Lattice parameter a, minimum optical phonon frequency and maximum zone-centre phonon frequency without LO shift of crystals with the cubic Laves structure: calculated values

We calculated the lattice parameter a, minimum optical phonon frequency and maximum zone-centre phonon frequency without LO shift of 12 crystals with the cubic Laves structure with PET-OMat-S, using UPET, and collected the results in the table below.

| crystal | a (Å) | min. optical phonon at Γ (cm⁻¹) | max. phonon at Γ, no LO shift (cm⁻¹) |
|---|---|---|---|
| Cu2Au | 6.922 | 40 | 327.15 |
| LuFe2 | 7.130 | 135 | 272.40 |
| ZrAl2 | 7.524 | 153 | 473.32 |
| Au2P | 7.725 | -195 | 230.97 |
| ZrNi2 | 6.945 | 92 | 329.16 |
| CaGa2 | 7.991 | 91 | 199.16 |
| HfV2 | 7.310 | 61 | 255.34 |
| SrIr2 | 7.751 | -29 | 174.82 |
| MgZn2 | 7.377 | 73 | 260.78 |
| LuCo2 | 7.053 | 108 | 260.66 |
| CaIn2 | 8.768 | 31 | 171.17 |
| HfFe2 | 6.946 | 134 | 340.68 |

In general, a higher maximum zone-centre phonon frequency without LO shift went together with a higher minimum optical phonon frequency, although not in every case. One deviation concerned Cu2Au and CaGa2. Although Cu2Au had the higher maximum zone-centre phonon frequency without LO shift, with 327.15 cm⁻¹ against 199.16 cm⁻¹, its minimum optical phonon frequency (40 cm⁻¹) was lower than that of CaGa2 (91 cm⁻¹). The highest minimum optical phonon frequency in the table was found for ZrAl2, at 153 cm⁻¹, and the lowest for Au2P, at -195 cm⁻¹.

Where a negative frequency appeared in the table, it represented an imaginary mode, and the corresponding structure was therefore taken as not stable in this form.